# Worked example: maximum atomic spin moment and band gap of crystals that contain oxygen

The table below lists the maximum atomic spin moment and band gap of 12 crystals that contain oxygen, all calculated with HSE06 in VASP 6.6.1.

| crystal | structure | max. spin moment of an atom (μB) | band gap (eV) |
|---|---|---|---|
| Ca2RuBiO6 | Fm-3m | 2.24 | 0.852 |
| Ba2RuBiO6 | Fm-3m | 2.20 | 1.337 |
| BaCaAlRuO6 | F-43m | 2.05 | 1.827 |
| Sr2ScRuO6 | C2/m | 2.16 | 1.921 |
| Ca2YRuO6 | C2/m | 2.22 | 2.141 |
| CoSnO3 | R-3 | 2.74 | 2.758 |
| NaFeAs2O6 | R3 | 4.18 | 2.857 |
| Mn2As2O7 | C2/m | 4.62 | 2.873 |
| CuWO4 | P2/c | 0.77 | 3.091 |
| Ba2CuP2O8 | C2/m | 0.75 | 3.623 |
| ZrCoO3 | R-3 | 2.73 | 4.201 |
| NiMoO4 | Cmcm | 1.74 | 4.267 |

No crystal in the table exceeds NiMoO4 in band gap (4.267 eV), and none falls below Ca2RuBiO6 (0.852 eV). The band gap does not follow the maximum atomic spin moment in any recognisable way in this set. With a maximum atomic spin moment of 2.74 μB and 2.73 μB, CoSnO3 and ZrCoO3 are almost alike in this respect. Their band gap is not: 2.758 eV against 4.201 eV.